Each row is one of 11 crystals that contain sulfur. The columns give the formation energy and density. These were calculated in UPET 0.3.1 with PET-MAD-S 1.6.

```json
[
  {"crystal": "Y4PS3", "structure": "Pm-3m", "formation energy (eV/atom)": -2.226, "density (g/cm³)": 4.66},
  {"crystal": "KLuS2", "structure": "R-3m", "formation energy (eV/atom)": -2.185, "density (g/cm³)": 4.71},
  {"crystal": "Lu4Se3S", "structure": "Pm-3m", "formation energy (eV/atom)": -1.893, "density (g/cm³)": 9.36},
  {"crystal": "HfS", "structure": "rock salt", "formation energy (eV/atom)": -1.329, "density (g/cm³)": 10.35},
  {"crystal": "CaMgCuS3", "structure": "P-62c", "formation energy (eV/atom)": -1.223, "density (g/cm³)": 2.97},
  {"crystal": "ScAlGaInS6", "structure": "Cm", "formation energy (eV/atom)": -1.216, "density (g/cm³)": 3.33},
  {"crystal": "AlAgS2", "structure": "P3m1", "formation energy (eV/atom)": -0.861, "density (g/cm³)": 4.49},
  {"crystal": "Cd2TeS", "structure": "P-4m2", "formation energy (eV/atom)": -0.666, "density (g/cm³)": 5.31},
  {"crystal": "PtTeS", "structure": "F-43m", "formation energy (eV/atom)": -0.448, "density (g/cm³)": 7.84},
  {"crystal": "Sn4Se7S", "structure": "C2", "formation energy (eV/atom)": -0.394, "density (g/cm³)": 4.70},
  {"crystal": "Bi3Se2S", "structure": "P-3m1", "formation energy (eV/atom)": -0.133, "density (g/cm³)": 8.34}
]
```

The density varies without a clear pattern as the formation energy changes. The formation energy is highest for Bi3Se2S (-0.133 eV/atom) and lowest for Y4PS3 (-2.226 eV/atom).